Here 16 crystals that contain indium appear with their density, mean nearest-neighbour distance and density of states near the Fermi level, each computed with WC using SIESTA.

| crystal | density (g/cm³) | mean nearest-neighbour distance (Å) | DOS within 0.2 eV of the Fermi level (states/eV per atom) |
|---|---|---|---|
| InAg2Au (Heusler) | 12.2 | 2.857 | 0.3 |
| In2NiAuPd2 (P3m1) | 11.9 | 2.694 | 0.4 |
| InCu2Ag (F-43m) | 9.5 | 2.711 | 0.3 |
| In4AuPd (P4/mmm) | 9.2 | 2.791 | 0.3 |
| InNi2AgSb (P3m1) | 9.0 | 2.602 | 0.4 |
| LaInCu2 (Heusler) | 8.2 | 2.926 | 0.4 |
| InAgSn2 (P-3m1) | 7.4 | 2.875 | 0.4 |
| GaIn2 (CdI2 type) | 6.9 | 3.162 | 0.4 |
| BaIn3 (Cu3Au type) | 6.6 | 3.494 | 0.6 |
| Ti2InC (P6_3/mmc) | 6.2 | 2.339 | 0.3 |
| InSbAsP (Pmm2) | 6.2 | 2.727 | 0.3 |
| Li2InPd (F-43m) | 6.1 | 2.753 | 0.4 |
| InSi (I-4m2) | 5.6 | 2.779 | 0.5 |
| AlInSe3 (R-3) | 5.4 | 2.586 | 0.0 |
| AlInSbN (R3m) | 5.3 | 2.170 | 0.2 |
| InP3 (R-3m) | 4.3 | 2.337 | 0.1 |

The mean nearest-neighbour distance peaks at 3.494 Å for BaIn3 and bottoms out at 2.170 Å for AlInSbN. Crystals with a higher density of states near the Fermi level mostly have a larger mean nearest-neighbour distance as well. Compare In2NiAuPd2 with InAg2Au: In2NiAuPd2 has the higher density of states near the Fermi level (0.4 states/eV per atom versus 0.3 states/eV per atom) but the smaller mean nearest-neighbour distance (2.694 Å versus 2.857 Å).